**Surface energy and mean nearest-neighbour distance of films with (001) faces**

This table holds calculated surface energy and mean nearest-neighbour distance of 10 films with (001) faces. Method: PET-OMat-S, program: UPET.

| crystal | crystal structure | film | surface energy (J/m²) | mean nearest-neighbour distance (Å) |
|---|---|---|---|---|
| Fe(001) | fcc | 13.6 Å | 2.59 | 2.4441 |
| Fe2Co3(001) | I4/mmm | 21.3 Å | 2.55 | 2.4196 |
| Ni(001) | fcc | 15.8 Å | 2.44 | 2.4612 |
| FeSi(001) | P2_13 | 6.7 Å | 2.20 | 2.3078 |
| Al2O3(001) | C2/m | 10.9 Å | 1.45 | 1.7780 |
| CoNi2Si6(001) | Immm | 22.9 Å | 1.32 | 2.3164 |
| Si(001) | I4_1/amd | 4.0 Å | 0.77 | 2.4208 |
| Sr2CrO4(001) | I4/mmm | 12.7 Å | 0.52 | 2.1127 |
| CuSe2(001) | Pa-3 | 6.1 Å | 0.11 | 2.4302 |
| KBr(001) | rock salt | 6.7 Å | 0.10 | 3.3058 |

- The surface energy is highest for Fe(001), at 2.59 J/m², and lowest for KBr(001), at 0.10 J/m².
- The surface energy does not follow the mean nearest-neighbour distance in any clear way here.
- Averaged over the 3 crystals that contain iron, the surface energy is 2.45 J/m². The remaining crystals average 0.96 J/m².
- With almost equal mean nearest-neighbour distance (2.4196 Å and 2.4302 Å), Fe2Co3(001) and CuSe2(001) still differ in surface energy, at 2.55 J/m² and 0.11 J/m².